## Table of net spin moments per atom for crystals that contain sulfur

This page collects the net spin moments per atom of 14 crystals that contain sulfur, as calculated with HSE06 in VASP 6.6.1. Before these calculations, all structures had been relaxed using PBEsol. The mean atomic mass is not a calculated result. It follows directly from the chemical formula.

```
crystal             mean atomic mass (u)  net moment per atom (μB)
FeAg2SnS4 (Fmm2)                    64.8                      0.00
MnGeS2 (P4/mmm)                     47.9                      0.00
Al2NiS4 (C2/m)                      34.4                      0.00
Mn2TeS (Cm)                         67.4                      0.00
AlMo4S8 (F-43m)                     51.3                      0.08
Fe2HgS4 (spinel)                    62.9                      0.29
AlFeBi2S6 (R3)                      69.3                      0.50
TiMnS4 (P2_1/c)                     38.5                      0.54
V2HgS4 (spinel)                     61.5                      0.57
Cr4AlCuS8 (F-43m)                   39.6                      0.86
Cr2CdS4 (spinel)                    49.2                      0.86
Cr2HgS4 (spinel)                    61.8                      0.86
MnS (wurtzite)                      43.5                      2.50
Gd4BiSbS4 (P4/mmm)                 108.8                      2.79
```

Across these crystals, the net spin moment per atom and the mean atomic mass do not appear to be related in any obvious way.